Values of maximum atomic spin moments for crystals of three elements

We calculated the maximum atomic spin moments of 10 crystals of three elements with BEEF-vdW, using VASP, and collected the results in this table. For the structures, we relied on a prior relaxation with r2SCAN. The mean atomic mass is taken from the formula rather than from the calculations.

```
crystal,mean atomic mass (u),max. spin moment of an atom (μB)
Co3Ni3Pd (R3m),66,1.8
Ti5V3O16 (P1),27,1.0
TiAl2Co3 (P4/mmm),46,0.5
Co3Ni3Ir (R3m),78,1.8
BaCo2O3 (Cmmm),51,1.4
TiV7O16 (P1),28,1.1
TiVO4 (P2_12_12_1),27,1.0
FeCo3Ni3 (R3m),58,2.5
SrCo2O3 (Cmmm),42,1.4
Co3Ni3Ru (R3m),65,1.7
```

On the whole, a higher mean atomic mass goes along with a larger maximum atomic spin moment in this table. TiAl2Co3 doesn't follow this tendency: its mean atomic mass is higher than that of TiV7O16 (46 u against 28 u), yet its maximum atomic spin moment is smaller (0.5 μB against 1.1 μB).